# Films that contain cobalt: calculated surface energy and work function

The surface energy and work function of 8 films that contain cobalt have been calculated with PBEsol, using VASP. The results are collected in the following table.

```
crystal          crystal structure   film  surface energy (J/m²)  work function (eV)
VAlCo2(110)                Heusler  4.0 Å                  2.370                4.72
Al5Co4Pt(110)               P4/mmm  5.9 Å                  2.293                4.89
CoSn(10-10)                 P6/mmm  7.5 Å                  1.457                4.23
CoCuO4(100)                   Cmmm  9.1 Å                  0.961                7.50
CoPtSi4(11-20)                R-3m  7.7 Å                  1.600                5.09
CoCu3Sn4(10-10)              P-3m1  7.0 Å                  1.133                4.20
Co3IrRu2(10-10)              P-3m1  9.1 Å                  2.830                4.72
CoAg2Sn2(11-20)              P-6m2  8.8 Å                  1.043                4.49
```

For Co3IrRu2(10-10) a surface energy of 2.830 J/m² was obtained, the highest in the set, and for CoCuO4(100) one of 0.961 J/m², the lowest. The surface energy does not follow the work function in any clear way here. Among the crystals, 3 contain tin. Their mean surface energy is 1.211 J/m², against 2.011 J/m² for the remainder.